The density and volume per atom in the following table are calculated values. They were obtained with SevenNet-l3i5 in SevenNet for 11 crystals of space group Pm. The mean atomic mass in the table is not a result of the calculations. It follows directly from the chemical formula.

```
crystal,density (g/cm³),volume per atom (Å³),mean atomic mass (u)
Cd4Te3Se,5.43,34.84,113.9
NiPtIr2Si4,10.93,14.25,93.8
Al3Ga3Ni2Pt2,8.67,15.28,79.8
AlGaIn2As4,4.88,26.62,78.3
NiPtSi2,9.40,13.68,77.5
GaIn3As2N2,6.13,20.05,74.0
Si3Ge3Sn2,4.45,25.17,67.4
Ga2In2AsP3,4.59,24.29,67.1
Ni2PdPtSi4,8.08,13.64,66.4
Ti2NiPtSi4,6.36,15.07,57.7
Al8As3P5,2.85,21.72,37.2
```

The volume per atom ranges from 13.64 Å³ for Ni2PdPtSi4 to 34.84 Å³ for Cd4Te3Se. On the whole, the density falls as the volume per atom rises: where the volume per atom is larger, the density is mostly lower.

One exception is Cd4Te3Se, whose volume per atom of 34.84 Å³ is larger than the 21.72 Å³ of Al8As3P5, whilst its density, 5.43 g/cm³, is higher than 2.85 g/cm³. Cd4Te3Se is denser than Al8As3P5 although it has the larger volume per atom. The reason is that its atoms are heavier on average, 113.9 u against 37.2 u, and density is the mean atomic mass divided by the volume per atom. Comparing NiPtIr2Si4 with Ni2PdPtSi4 gives another case of this kind. Of the two, NiPtIr2Si4 has the larger volume per atom (14.25 Å³, compared with 13.64 Å³), yet its density (10.93 g/cm³) is higher than that of Ni2PdPtSi4 (8.08 g/cm³). Density is the mean atomic mass divided by the volume per atom. For NiPtIr2Si4 the mean atomic mass is 93.8 u, compared with 66.4 u for Ni2PdPtSi4, and this heavier mass outweighs the larger volume per atom. That is why NiPtIr2Si4 is the denser of the two. The 5 crystals that contain nickel have a mean volume per atom of 14.38 Å³, the others one of 25.45 Å³. Keep in mind that these results do not show whether every crystal here can actually be made, and some are known only from calculations.